**Calculated maximum gap near the Fermi level, distance to the site's neighbours, substitution energy and change in volume per atom of tungsten-doped crystals**

Calculations with PBE, run in VASP, supply the maximum gap near the Fermi level, distance to the site's neighbours, substitution energy and change in volume per atom of the 15 tungsten-doped crystals in the table.

```
crystal    crystal structure                                                              defect  max. gap near the Fermi level (eV)  mean distance to neighbours (Å)  substitution energy (eV)  change in volume (%)
HfSnO4                  Cmmm  W-doped, +1.6% biaxial strain in the (100) plane, cell of 24 atoms                                1.61                             2.00                     0.019                 0.589
In2O3                   R-3c                                           W-doped, cell of 30 atoms                                0.65                             2.00                     0.592                 2.901
AlInO3                   R32                                           W-doped, cell of 40 atoms                                2.25                             2.13                     1.756                -0.406
Li2TaNbS6             Pmc2_1                                           W-doped, cell of 40 atoms                                0.41                             2.43                     1.778                -0.918
NbFeSb          half-Heusler                                           W-doped, cell of 24 atoms                                0.41                             2.53                     1.872                -0.388
Al2GaInO6                 R3                                           W-doped, cell of 40 atoms                                3.09                             2.13                     2.186                 0.018
KNbO3                    R3m                                           W-doped, cell of 35 atoms                                1.56                             1.96                     2.274                -3.045
TaNbO5                    Pm                                           W-doped, cell of 28 atoms                                1.55                             1.96                     2.346                -0.445
LiNbO3                   R3c                                           W-doped, cell of 40 atoms                                2.76                             1.92                     2.753                -0.448
KNaTa2O6              P4/mmm                                           W-doped, cell of 30 atoms                                1.72                             1.96                     2.854                -0.786
LiTaO3                   R3c                                           W-doped, cell of 40 atoms                                2.91                             1.96                     3.445                -0.187
TaNbB2O8               I-4m2                                           W-doped, cell of 48 atoms                                2.30                             2.07                     3.805                 0.106
Rb2TiCl6               Fm-3m                                           W-doped, cell of 36 atoms                                1.97                             2.39                     3.941                 0.159
Al2O3                   R-3c                                           W-doped, cell of 40 atoms                                3.56                             2.09                     6.772                 2.845
ScAl2InO6                 R3                                           W-doped, cell of 40 atoms                                3.17                             2.12                     7.145                 0.734
```

At the top of the range in distance to the site's neighbours stands W-doped NbFeSb with 2.53 Å. At the bottom stands W-doped LiNbO3 with 1.92 Å. Across the table, the distance to the site's neighbours and the change in volume per atom appear unrelated. W-doped TaNbB2O8 and W-doped Al2O3 have nearly the same distance to the site's neighbours, 2.07 Å and 2.09 Å, but their change in volume per atom differs clearly: 0.106 % against 2.845 %. A mean distance to the site's neighbours of 2.02 Å characterizes the 12 crystals that contain oxygen, while the remaining crystals average 2.45 Å.